Here we turn to 6 films that contain cobalt. Their maximum atomic spin moment, work function and density of states near the Fermi level, as listed in the table, come from calculations with PBE performed in SIESTA. The crystal structures had been relaxed beforehand with LDA.

| crystal | crystal structure | film | max. spin moment of an atom (μB) | work function (eV) | DOS within 0.2 eV of the Fermi level (states/eV per atom) |
|---|---|---|---|---|---|
| CoIr(11-20) | R-3m | 6.5 Å | 1.769 | 4.3 | 1.383 |
| MnCo2Si(110) | Heusler | 3.9 Å | 3.218 | 4.5 | 0.884 |
| FeCoNiPt(110) | P4mm | 3.7 Å | 3.074 | 4.8 | 0.980 |
| Fe2CoNi(110) | P4/mmm | 3.4 Å | 2.818 | 4.3 | 1.251 |
| CoNi2CuPt2(001) | – | 12 Å, Co at the surface | 1.780 | 5.2 | 1.230 |
| Co4Cu(001) | Immm | 18.2 Å | 1.806 | 4.0 | 0.991 |

Broadly speaking, maximum atomic spin moment and density of states near the Fermi level move in opposite directions: the crystals whose maximum atomic spin moment is larger mostly show a lower density of states near the Fermi level. The tendency is not without exceptions. Thus Fe2CoNi(110) has a larger maximum atomic spin moment than CoNi2CuPt2(001) (2.818 μB against 1.780 μB), yet its density of states near the Fermi level is higher: 1.251 states/eV per atom compared with 1.230 states/eV per atom. At the upper end of the maximum atomic spin moment values stands MnCo2Si(110) with 3.218 μB. The lower end is held by CoIr(11-20), with 1.769 μB.